The table lists change in volume per atom and distance to the site's neighbours for 11 point defects in crystals that contain sulfur. All values were obtained from r2SCAN calculations in the unnamed plane-wave code.

```
crystal       crystal structure                      defect  change in volume (%)  mean distance to neighbours (Å)
PbS                   rock salt                    12.5% Ir                 -5.41                             2.55
PdS                      P4_2/m   O-doped, cell of 32 atoms                 -2.31                             2.19
ZnAlPS                      R3m   B-doped, cell of 64 atoms                 -1.31                             2.03
NbSnS2                 P6_3/mmc   N-doped, cell of 32 atoms                 -1.27                             2.14
CdAg2SnSe2S2               Fmm2                    12.5% Zn                 -0.40                             2.43
Cd3Hg2SeS4                  R3m                    12.5% In                  0.76                             2.52
Ga4CdBi4S                    Cm  Hg-doped, cell of 30 atoms                  0.85                             2.83
ZnS                 zinc blende  Sc-doped, cell of 54 atoms                  1.36                             2.48
Ga2SeS2                  I4_1md  Hg-doped, cell of 30 atoms                  1.84                             2.59
SnPb4Te2S3                 Fmm2  Sb-doped, cell of 30 atoms                  2.47                             3.13
Sr2ZnCu2S2O2             I4/mmm                      10% Cl                  4.84                             3.00
```

The largest distance to the site's neighbours in the table belongs to Sb-doped SnPb4Te2S3 (3.13 Å), the smallest to B-doped ZnAlPS (2.03 Å). Where the change in volume per atom is larger, the distance to the site's neighbours is usually larger too. An exception is N-doped NbSnS2, whose change in volume per atom of -1.27 % exceeds that of PbS with 12.5% Ir (-5.41 %), yet whose distance to the site's neighbours (2.14 Å) is smaller than that of PbS with 12.5% Ir (2.55 Å).